The table lists the volume per atom, density, transverse speed of sound and Poisson's ratio of 17 crystals of space group I-4m2, all calculated with PET-MAD-S 1.6 in UPET 0.3.1.

```
crystal	volume per atom (Å³)	density (g/cm³)	transverse speed of sound (km/s)	Poisson's ratio
TiNbCN	10.548	6.565	4.9	0.24
ZrTi2WC4	10.877	7.992	4.6	0.22
Si4SnC5	11.382	4.247	6.0	0.19
V3W2C5	12.009	8.028	2.7	0.38
Ge4C	17.887	5.617	3.2	0.25
Zn3Be2Se4S	19.770	4.721	2.9	0.26
Zn4HgS5	20.759	4.979	2.4	0.33
AlGa2As2P	21.967	4.375	3.1	0.25
Zn3Cd2SeS4	22.323	4.673	2.2	0.34
Al5As4P	22.430	3.447	3.5	0.25
In2CuPS2	22.638	4.747	2.4	0.33
AlGa2SbAs2	24.784	4.891	2.8	0.25
Al8Sb4AsP3	25.068	3.605	3.1	0.26
In2CuSbS2	25.317	5.237	2.0	0.34
MgCd4Se5	28.296	5.099	1.8	0.35
AlIn2Sb2P	29.865	4.922	2.2	0.30
In3Sb2P	31.625	5.417	2.1	0.29
```

The Poisson's ratio and the transverse speed of sound mostly move in opposite directions in this table. V3W2C5 and In3Sb2P break the tendency. The Poisson's ratio is higher for V3W2C5 (0.38, against 0.29), while the transverse speed of sound is higher for V3W2C5 (2.7 km/s, against 2.1 km/s). The transverse speed of sound is highest for Si4SnC5 and lowest for MgCd4Se5: 6.0 km/s against 1.8 km/s.